# Calculated electron affinity and band gap for films with (11-20) faces

I calculated the electron affinity and band gap of 16 films with (11-20) faces with PBEsol+D3(BJ), using SIESTA 5.4.2, and collected the results in the following table. All crystals had first been relaxed with PBE, and these structures were then used for the calculations.

| crystal | crystal structure | film | electron affinity (eV) | band gap (eV) |
|---|---|---|---|---|
| LiAlO2(11-20) | R-3m | 8.5 Å | 2.37 | 3.57 |
| Mg2SeS(11-20) | R3m | 4.1 Å | 3.10 | 2.97 |
| ZnS(11-20) | R3m | 7.7 Å | 3.23 | 2.85 |
| MgZn3Se2S2(11-20) | P3m1 | 8.0 Å | 3.54 | 2.53 |
| CdHgTeSe(11-20) | P3m1 | 4.5 Å | 3.43 | 2.09 |
| GaInP2(11-20) | R3m | 4.1 Å | 3.52 | 1.92 |
| MgZn2CdO4(11-20) | P3m1 | 5.0 Å | 4.07 | 1.64 |
| Zn3GeO4(11-20) | R3m | 5.1 Å | 4.21 | 1.51 |
| Al3Ga2Sb4As(11-20) | R3m | 4.3 Å | 3.58 | 1.43 |
| AlInAs2(11-20) | R3m | 8.4 Å | 3.87 | 1.25 |
| In5As2P3(11-20) | R3m | 8.6 Å | 3.89 | 1.14 |
| AlInHgO4(11-20) | R3m | 6.7 Å | 4.94 | 1.04 |
| GaInAsP(11-20) | R3m | 12.4 Å | 3.97 | 1.03 |
| ZnSiN2(11-20) | R3m | 4.6 Å | 4.55 | 1.00 |
| AlInCdO4(11-20) | R3m | 5.0 Å | 4.72 | 0.83 |
| B2SbAs(11-20) | P3m1 | 7.1 Å | 4.18 | 0.82 |

When the crystals were compared, those with a larger electron affinity mostly had a smaller band gap. This did not hold for AlInHgO4(11-20) and B2SbAs(11-20). The electron affinity of AlInHgO4(11-20) was larger, 4.94 eV against 4.18 eV, yet its band gap was larger, 1.04 eV against 0.82 eV. A second departure from the tendency appeared for MgZn2CdO4(11-20) against AlInAs2(11-20). The larger electron affinity belonged to MgZn2CdO4(11-20) (4.07 eV, compared with 3.87 eV for AlInAs2(11-20)), but the band gap we calculated for MgZn2CdO4(11-20) (1.64 eV) is larger than that for AlInAs2(11-20) (1.25 eV).